**Crystals with the zinc-blende structure that contain selenium: volume per atom and density**

Listed here are 11 crystals with the zinc-blende structure that contain selenium together with their volume per atom and density. The calculations used r2SCAN as implemented in the unnamed code. The mean atomic mass follows directly from each formula and is not a result of the calculations.

| crystal | mean atomic mass (u) | volume per atom (Å³) | density (g/cm³) |
|---|---|---|---|
| BeSe | 43.99 | 17.19 | 4.25 |
| SnSe | 98.84 | 38.09 | 4.31 |
| HgSe | 139.78 | 29.56 | 7.85 |
| SiSe | 53.53 | 28.52 | 3.12 |
| PbSe | 143.09 | 40.14 | 5.92 |
| CaSe | 59.52 | 35.27 | 2.80 |
| RuSe | 90.02 | 20.40 | 7.33 |
| OsSe | 134.60 | 20.45 | 10.93 |
| MgSe | 51.64 | 26.29 | 3.26 |
| MoSe | 87.46 | 26.98 | 5.38 |
| CdSe | 95.69 | 28.84 | 5.51 |

As a rule, the entries with a higher mean atomic mass are also those with a higher density. Compare CaSe with BeSe. CaSe has the higher mean atomic mass, 59.52 u against 43.99 u, and still its density of 2.80 g/cm³ is lower than the 4.25 g/cm³ of BeSe. Although the atoms of CaSe are heavier than those of BeSe, each takes up 35.27 Å³ against 17.19 Å³. Since density is mean atomic mass divided by volume per atom, this larger volume makes CaSe the less dense crystal. Another case runs against the tendency. The mean atomic mass of SnSe (98.84 u) is higher than that of RuSe (90.02 u), whereas the density of SnSe (4.31 g/cm³) is lower than the density of RuSe (7.33 g/cm³). Volume per atom explains the result. For SnSe it is 38.09 Å³, for RuSe only 20.40 Å³, and the difference is large enough that SnSe is less dense despite its heavier atoms. The series BeSe 4.25 g/cm³, MgSe 3.26 g/cm³, CaSe 2.80 g/cm³ replaces one element by the next one down its group. The density drops at each step.